For 6 crystals of space group Ibam, the table gives the lattice parameter c, lattice parameter b, density and mean nearest-neighbour distance as obtained from PET-MAD-S 1.6+D3(BJ) calculations carried out with UPET.

| crystal | c (Å) | b (Å) | density (g/cm³) | mean nearest-neighbour distance (Å) |
|---|---|---|---|---|
| Sr2SeCl2 | 8.21 | 10.6486 | 3.1 | 2.9024 |
| SiSe2 | 5.83 | 9.8003 | 3.7 | 2.2788 |
| GeSe2 | 6.13 | 9.2767 | 4.4 | 2.3696 |
| Ba2ZnAs2 | 6.52 | 13.4139 | 5.4 | 2.8377 |
| Ba2ZnSb2 | 6.94 | 14.1313 | 5.5 | 2.9963 |
| Ba2ZnBi2 | 7.10 | 14.4288 | 6.8 | 3.0587 |

The highest density in the table belongs to Ba2ZnBi2 (6.8 g/cm³), the lowest to Sr2SeCl2 (3.1 g/cm³). On the whole, the lattice parameter b is larger where the density is higher.

GeSe2 and Sr2SeCl2 show that the rule can fail. The density is higher for GeSe2 (4.4 g/cm³) than for Sr2SeCl2 (3.1 g/cm³), whereas the lattice parameter b is smaller for GeSe2 (9.2767 Å) than for Sr2SeCl2 (10.6486 Å). Taking the 3 crystals that contain selenium as one group and the rest as another, the mean density comes to 3.7 g/cm³ and 5.9 g/cm³. Only one element differs between the members of the series Ba2ZnAs2 5.4 g/cm³, Ba2ZnSb2 5.5 g/cm³, Ba2ZnBi2 6.8 g/cm³, moving down a group, and the density increases throughout.